# Crystals of space group Cm: minimum direct gap and mean nearest-neighbour distance

We calculated minimum direct gap and mean nearest-neighbour distance for 16 crystals of space group Cm with r2SCAN, using VASP 6.6.1, and put the results in the table below.

```
crystal       minimum direct gap (eV)  mean nearest-neighbour distance (Å)
GaInH6N2F6                      5.610                               1.4707
ScAlO3                          3.523                               1.8870
HfTiO4                          3.619                               1.9079
Ga4N3F3                         1.192                               1.9284
ZrTi2Pb3O9                      2.982                               2.0168
Ga4As3F3                        1.321                               2.1206
ZrHfN2O                         2.429                               2.1250
LuScIn2N4                       1.720                               2.2943
Al3Ga2In3P8                     1.776                               2.3929
Zn6Se5S                         1.923                               2.4112
Al6GaAs6P                       2.008                               2.4329
AlGa2InAs4                      0.624                               2.4708
Cu2HgSiTe3Se                    0.241                               2.4937
Zn2Cd2TeSe3                     0.829                               2.5501
Ge2Sb2Se5                       0.283                               2.6208
AlGa5Sb6                        0.418                               2.6548
```

Of all the crystals listed, AlGa5Sb6 comes out with the largest mean nearest-neighbour distance, 2.6548 Å, while GaInH6N2F6 has the smallest, 1.4707 Å. Crystals with a larger minimum direct gap mostly have a smaller mean nearest-neighbour distance. It doesn't hold for Al6GaAs6P compared with Ga4N3F3. Its minimum direct gap is larger (2.008 eV against 1.192 eV), yet its mean nearest-neighbour distance, at 2.4329 Å, is larger than that of Ga4N3F3, at 1.9284 Å.